# Table of formation energy and mean nearest-neighbour distance for crystals of space group P6/mmm

None of the numbers below were measured. The formation energy and mean nearest-neighbour distance of these 11 crystals of space group P6/mmm were calculated with WC in SIESTA. The average atomic mass comes from the chemical formula rather than from the calculations.

| crystal | mean atomic mass (u) | formation energy (eV/atom) | mean nearest-neighbour distance (Å) |
|---|---|---|---|
| WO3 | 58 | -2.22 | 1.91 |
| TiNbB4 | 31 | -0.99 | 1.98 |
| HfNbB4 | 52 | -0.97 | 2.02 |
| ZrNbB4 | 38 | -0.97 | 2.03 |
| YZn3C2 | 52 | 0.53 | 2.35 |
| LaH2F | 40 | -1.71 | 2.35 |
| LaCo3Si2 | 62 | -0.63 | 2.44 |
| LaOs3Si2 | 128 | -0.38 | 2.59 |
| YZn5 | 69 | -0.31 | 2.63 |
| CaZn5 | 61 | -0.25 | 2.66 |
| SrZn5 | 69 | -0.22 | 2.68 |

Here formation energy and mean nearest-neighbour distance go hand in hand. Where the formation energy is higher, the mean nearest-neighbour distance is usually larger too. Not every crystal fits. YZn3C2 has a formation energy of 0.53 eV/atom and YZn5 one of -0.31 eV/atom, so the formation energy of YZn3C2 is higher. Yet the mean nearest-neighbour distance of YZn3C2 is smaller: 2.35 Å against 2.63 Å.